## Calculated effective hole mass and band gap for crystals of space group P-31m that contain oxygen

For 8 crystals of space group P-31m that contain oxygen, the effective hole mass and band gap were calculated with PBEsol, using Quantum ESPRESSO. The results are given in the following table.

\begin{tabular}{lrr}
\hline
crystal & hole mass (mₑ) & band gap (eV) \\
\hline
CaTa2O6 & 2.0 & 4.206 \\
CaSb2O6 & 3.3 & 2.808 \\
Nb2PbO6 & 0.7 & 2.040 \\
PbSb2O6 & 0.7 & 1.901 \\
GeSb2O6 & 0.6 & 1.432 \\
SnSb2O6 & 0.6 & 0.993 \\
ScGa2In3Cu6O12 & 2.4 & 0.612 \\
CrIn2O6 & 0.8 & 0.492 \\
\hline
\end{tabular}

A plot of the band gap against the effective hole mass for these crystals would show no clear trend.